The table holds calculated effective hole mass, effective electron mass and formation energy. It covers 8 crystals of space group C2/m. The method is r2SCAN, and the program is GPAW.

| crystal | hole mass (mₑ) | electron mass (mₑ) | formation energy (eV/atom) |
|---|---|---|---|
| Ge3PbO8 | 1.46 | 0.19 | −1.55 |
| ZrHfSn2S8 | 0.73 | 0.25 | −1.12 |
| YScAlN3 | 0.43 | 0.34 | −1.67 |
| Mg2Ge3O8 | 2.55 | 0.34 | −2.20 |
| In4TeS3 | 0.61 | 0.37 | −0.62 |
| LaTaPb2O6 | 0.88 | 0.38 | −2.51 |
| HgSn2C3N6 | 0.90 | 0.53 | 0.26 |
| Li2ScBiS4 | 0.67 | 0.98 | −1.44 |

The formation energy ranges from −2.51 eV/atom for LaTaPb2O6 to 0.26 eV/atom for HgSn2C3N6. No clear trend links effective hole mass and formation energy in these data. The mean formation energy is −2.09 eV/atom for the 3 crystals that contain oxygen. For the remaining crystals it is −0.92 eV/atom.

Some crystals in this set exist only on paper. Calculations of this kind cannot tell which ones can be made.